For 10 crystals that contain copper I calculated the band gaps with sX-LDA, using VASP 6.6.1, and collected the results below. Before these calculations, the structures had been relaxed with r2SCAN. Mean atomic mass comes from the formula alone, not from the calculations.

```
crystal     structure  band gap (eV)  mean atomic mass (u)
Hf2InCuO6          R3           3.63                  63.1
SrCu2O2      I4_1/amd           3.40                  49.3
Al2CuAgTe4        I-4           1.87                  92.0
CuInS2          I-42d           1.28                  60.6
CuInS2          P-4m2           1.22                  60.6
ZnCu2GeSe4       Aem2           0.88                  72.6
Al2CuAgTe4         P1           0.49                  92.0
Cu2AuSn3     P6_3/mmc           0.00                 113.4
CuInS2           P3m1           0.00                  60.6
Ba3SrCu4O8         Cm           0.00                  55.1
```

Splitting the table: 3 crystals contain oxygen, and their mean band gap is 2.34 eV, against 0.82 eV for the remaining ones. Band gap and mean atomic mass show no clear connection in this set of crystals.